Listed here are 7 crystals that contain gallium together with their band gap and formation energy, each value having been calculated at the WC level in GPAW. Measured band gaps are usually larger than those obtained with WC. Calculations of this kind do not show whether all of these crystals can be made, and some of them exist only on paper.

```json
[
  {"crystal": "Ga2CdSe4", "structure": "P-42m", "band gap (eV)": 0.97, "formation energy (eV/atom)": -0.57},
  {"crystal": "GaCu7", "structure": "Fm-3m", "band gap (eV)": 0.00, "formation energy (eV/atom)": -0.06},
  {"crystal": "GaBP2", "structure": "P3m1", "band gap (eV)": 0.18, "formation energy (eV/atom)": -0.12},
  {"crystal": "GaB3Sb2P2", "structure": "Cmm2", "band gap (eV)": 0.00, "formation energy (eV/atom)": 0.18},
  {"crystal": "AlGaSbP", "structure": "P3m1", "band gap (eV)": 0.00, "formation energy (eV/atom)": -0.20},
  {"crystal": "Ga3InSbP3", "structure": "R3m", "band gap (eV)": 0.27, "formation energy (eV/atom)": -0.22},
  {"crystal": "YAlGa2N4", "structure": "P-42m", "band gap (eV)": 1.40, "formation energy (eV/atom)": -0.86}
]
```

A higher formation energy is usually accompanied by a smaller band gap in this table. An exception is GaBP2 compared with AlGaSbP. Its formation energy is higher: −0.12 eV/atom versus −0.20 eV/atom. Its band gap is larger: 0.18 eV versus 0.00 eV.

Those 4 crystals in the table that contain phosphorus average −0.09 eV/atom in formation energy, while the others average −0.50 eV/atom. The formation energy ranges from −0.86 eV/atom for YAlGa2N4 to 0.18 eV/atom for GaB3Sb2P2.